**Results for films that contain lithium: band gap and electron affinity**

Below are calculated values for 7 films that contain lithium. The table gives the band gap and electron affinity, computed with LDA in VASP 6.6.1. These calculations start from structures relaxed with a different method, r2SCAN.

```
crystal          crystal structure    film  band gap (eV)  electron affinity (eV)
LiAgCl2(10-10)                R-3m   5.4 Å            2.2                   3.980
LiGaSe2(110)                 I-42d  10.4 Å            2.2                   3.964
Li2VO2F(110)                  C2/m   7.9 Å            0.4                   3.060
Ba2Li2CS(11-20)              P-6m2   8.3 Å            0.2                   2.271
Li2S(11-20)               P6_3/mmc   9.7 Å            3.1                   2.129
Na5LiC6(010)                  Imm2  18.2 Å            3.2                   1.756
Li2CN2(100)                 I4/mmm   5.5 Å            3.3                   1.748
```

Li2CN2(100) has the largest band gap in the table, 3.3 eV. Ba2Li2CS(11-20) has the smallest, 0.2 eV. The band gap and the electron affinity tend to move in opposite directions. A larger band gap usually comes with a smaller electron affinity. Compare LiAgCl2(10-10) with Ba2Li2CS(11-20). The band gap is 2.2 eV for LiAgCl2(10-10) and 0.2 eV for Ba2Li2CS(11-20). The electron affinity is 3.980 eV for LiAgCl2(10-10) and 2.271 eV for Ba2Li2CS(11-20), so it is larger for the crystal with the larger band gap.